## Overview of single layers with calculated energy above the bulk and mean nearest-neighbour distance

We calculate the energy above the bulk and mean nearest-neighbour distance of 14 single layers with PBE+D3(BJ), using GPAW 26.7.0, and collect the values in the table below.

| crystal | energy above the bulk (J/m²) | mean nearest-neighbour distance (Å) |
|---|---|---|
| BeCl2 | 0.21 | 2.2531 |
| GaIn5Se6 | 0.31 | 2.6085 |
| Hf3TeS5 | 0.37 | 2.5811 |
| ZrTe5 | 0.37 | 2.8903 |
| ZrTiBr2 | 0.37 | 2.6884 |
| HgSnSe3 | 0.41 | 2.7182 |
| MoAsF | 0.44 | 2.3139 |
| ZrHfSe6 | 0.44 | 2.5580 |
| MoSnSe3S | 0.47 | 2.5304 |
| Sb2As2Te5Se | 0.48 | 2.8377 |
| Mo4Se7S | 0.55 | 2.4847 |
| HfTaTe2Se2 | 0.56 | 2.6831 |
| TaTeSe | 0.62 | 2.6640 |
| V2Mo2Te5Se3 | 0.72 | 2.6201 |

The energy above the bulk ranges from 0.21 J/m² for BeCl2 to 0.72 J/m² for V2Mo2Te5Se3. We find no clear link between the mean nearest-neighbour distance and the energy above the bulk in this set. The 9 crystals that contain selenium have a mean energy above the bulk of 0.51 J/m², the others a mean of 0.35 J/m². For GaIn5Se6 and V2Mo2Te5Se3, the energy above the bulk differs clearly (0.31 J/m² and 0.72 J/m²), although the mean nearest-neighbour distance is nearly the same (2.6085 Å and 2.6201 Å).